# Calculated distance to the site's neighbours, substitution energy and change in volume per atom for point defects in crystals that contain tin

Calculated values of the distance to the site's neighbours, substitution energy and change in volume per atom are reported for 10 point defects in crystals that contain tin. All calculations were performed with GPAW 26.7.0 at the PBEsol level.

```
crystal     crystal structure                      defect  mean distance to neighbours (Å)  substitution energy (eV)  change in volume (%)
Sn2TeS                   R-3m   P-doped, cell of 28 atoms                           2.8051                     1.035                  -0.9
SiGe5Sn2                 P3m1  As-doped, cell of 32 atoms                           2.5054                     0.257                  -0.9
Ge5Sn3                   P3m1  In-doped, cell of 32 atoms                           2.5940                     0.255                  -0.2
SiSnC                    P3m1  In-doped, cell of 24 atoms                           2.2397                     0.180                  -0.2
SiGeSn2                  P3m1  Al-doped, cell of 32 atoms                           2.5853                     0.278                   0.0
HfSnS4                   Imma  In-doped, cell of 24 atoms                           2.6181                     3.991                   0.1
SiSnC2                    R3m  Bi-doped, cell of 28 atoms                           2.2158                     1.917                   0.9
Cu2ZnSnSe4                I-4  Cr-doped, cell of 32 atoms                           2.4779                     0.967                   1.3
Cu2ZnSnS4               I-42m  Bi-doped, cell of 32 atoms                           2.6227                     1.141                   1.4
SnS2                 I4_1/amd  Ca-doped, cell of 24 atoms                           2.8062                    -0.401                   3.6
```

The 3 crystals that contain germanium show a mean change in volume per atom of -0.4 %, compared with 0.9 % for the remaining ones. No clear relation between change in volume per atom and distance to the site's neighbours is apparent in this set. Neutral defects are considered, with energies referenced to the pure elements as the source and sink of atoms.